For 16 point defects in crystals that contain germanium, the change in volume per atom and distance to the site's neighbours were calculated with PET-MAD-S 1.6 using UPET, and the results are collected in the table.

<table>
<tr><th>crystal</th><th>crystal structure</th><th>defect</th><th>change in volume (%)</th><th>mean distance to neighbours (Å)</th></tr>
<tr><td>SiGeSn2</td><td>Pmm2</td><td>12.5% As</td><td>−1.48</td><td>2.668</td></tr>
<tr><td>WSiGe</td><td>I4mm</td><td>V-doped, cell of 27 atoms</td><td>−0.60</td><td>2.630</td></tr>
<tr><td>GeSnO4</td><td>I4_1md</td><td>16.7% Sb</td><td>−0.32</td><td>1.990</td></tr>
<tr><td>Si3Ge2SnC2</td><td>P3m1</td><td>In-doped, cell of 32 atoms</td><td>0.03</td><td>2.242</td></tr>
<tr><td>Cu2HgGeS4</td><td>I-42m</td><td>In-doped, cell of 32 atoms</td><td>0.11</td><td>2.530</td></tr>
<tr><td>Ti2SiGe</td><td>Pmmm</td><td>12.5% Ga</td><td>0.30</td><td>2.809</td></tr>
<tr><td>GeSn</td><td>zinc blende</td><td>6.25% As</td><td>0.38</td><td>2.724</td></tr>
<tr><td>ZnCu2GeTe4</td><td>I-42m</td><td>Al-doped, cell of 32 atoms</td><td>0.63</td><td>2.662</td></tr>
<tr><td>ZnGeAsP</td><td>R3m</td><td>Al-doped, cell of 28 atoms</td><td>0.71</td><td>2.403</td></tr>
<tr><td>Li2CdSiGe2</td><td>R3m</td><td>Zn-doped, cell of 24 atoms</td><td>1.29</td><td>2.943</td></tr>
<tr><td>SiGeO4</td><td>P-42_1m</td><td>Ga-doped, cell of 24 atoms</td><td>1.46</td><td>1.934</td></tr>
<tr><td>Si5Ge</td><td>C2/m</td><td>Sb-doped, cell of 24 atoms</td><td>1.90</td><td>2.570</td></tr>
<tr><td>Si5Ge6Pb</td><td>P3m1</td><td>6.67% Bi</td><td>2.74</td><td>2.729</td></tr>
<tr><td>GaCuGe2O6</td><td>R3</td><td>In-doped, cell of 40 atoms</td><td>2.78</td><td>2.119</td></tr>
<tr><td>Si3GeC2</td><td>Imm2</td><td>10% P</td><td>4.23</td><td>2.241</td></tr>
<tr><td>Si5Ge3</td><td>Cm</td><td>16.7% Bi</td><td>4.67</td><td>2.646</td></tr>
</table>

The largest change in volume per atom in the table was found for Si5Ge3 with 16.7% Bi (4.67 %), the smallest change in volume per atom for SiGeSn2 with 12.5% As (−1.48 %). No clear connection between the distance to the site's neighbours and the change in volume per atom was found in this set. We compared the 4 crystals that contain tin with the rest: their mean change in volume per atom was −0.35 %, compared with 1.69 % for the others.